Crystals with the rock-salt structure: band gap, density of states near the Fermi level and mean nearest-neighbour distance

The table below lists the band gap, density of states near the Fermi level and mean nearest-neighbour distance of 15 crystals with the rock-salt structure, as calculated with SCAN in GPAW 26.7.0. Unlike the other columns, the mean atomic mass is not calculated but obtained from the formula of each crystal.

| crystal | mean atomic mass (u) | band gap (eV) | DOS within 0.2 eV of the Fermi level (states/eV per atom) | mean nearest-neighbour distance (Å) |
|---|---|---|---|---|
| MgSn | 71.5 | 0.000 | 0.58 | 2.95 |
| LaS | 85.5 | 0.000 | 0.54 | 2.94 |
| YSe | 83.9 | 0.000 | 0.49 | 2.88 |
| NbN | 53.5 | 0.000 | 0.46 | 2.20 |
| InTe | 121.2 | 0.000 | 0.45 | 3.09 |
| TiN | 30.9 | 0.000 | 0.40 | 2.12 |
| CdTe | 120.0 | 0.000 | 0.37 | 3.02 |
| NbC | 52.5 | 0.000 | 0.35 | 2.23 |
| SnAs | 96.8 | 0.000 | 0.32 | 2.87 |
| SnP | 74.8 | 0.000 | 0.32 | 2.78 |
| TaC | 96.5 | 0.000 | 0.30 | 2.22 |
| HfC | 95.3 | 0.000 | 0.12 | 2.31 |
| YSb | 105.3 | 0.000 | 0.12 | 3.09 |
| SiC | 20.0 | 0.000 | 0.11 | 2.02 |
| ScAs | 59.9 | 0.000 | 0.11 | 2.73 |

A larger mean nearest-neighbour distance is generally accompanied by a higher mean atomic mass in this table. The tendency does not hold in every case. Compare MgSn and TaC: the former has the larger mean nearest-neighbour distance (2.95 Å against 2.22 Å), but its mean atomic mass is lower (71.5 u against 96.5 u).